**Calculated formation energy, elastic constant C11 and elastic constant C44 of crystals that contain vanadium**

Calculations with PBEsol in Quantum ESPRESSO 7.5 give the formation energy, elastic constant C11 and elastic constant C44 of the 12 crystals that contain vanadium listed here.

| crystal | structure | formation energy (eV/atom) | C11 (GPa) | C44 (GPa) |
|---|---|---|---|---|
| VN | WC type | -1.41 | 672 | 298.9 |
| VWN2 | P-6m2 | -0.94 | 704 | 205.0 |
| TaVC2 | P4/mmm | -0.55 | 626 | 187.1 |
| VPt | P4/mmm | -0.58 | 588 | 181.5 |
| VSiGe | I4mm | -0.35 | 251 | 178.4 |
| TaVN | P3m1 | -1.00 | 486 | 115.4 |
| HfVB2 | P4/mmm | -0.30 | 346 | 82.6 |
| VMo | CsCl type | -0.13 | 413 | 53.1 |
| Li3VO4 | I-42m | -2.40 | 102 | 49.2 |
| VRuSb | half-Heusler | -0.20 | 254 | 45.7 |
| ZrV2 | cubic Laves | 0.04 | 175 | 11.3 |
| V3Sn | Pm-3n | -0.11 | 218 | 3.7 |

- On the whole, the elastic constant C11 and the elastic constant C44 rise together: where the elastic constant C11 is higher, the elastic constant C44 is mostly higher too.
- One counterexample is VMo, whose elastic constant C11 of 413 GPa is higher than that of VSiGe (251 GPa), although its elastic constant C44, 53.1 GPa, is lower than the 178.4 GPa of VSiGe.
- Among these crystals, the elastic constant C44 is highest for VN and lowest for V3Sn, at 298.9 GPa and 3.7 GPa respectively.
- With 251 GPa and 254 GPa, VSiGe and VRuSb are nearly matched in elastic constant C11. In elastic constant C44, however, they differ clearly: 178.4 GPa for VSiGe and 45.7 GPa for VRuSb.
- On average, the elastic constant C44 is 206.4 GPa for the 3 crystals that contain nitrogen and 88.1 GPa for the rest.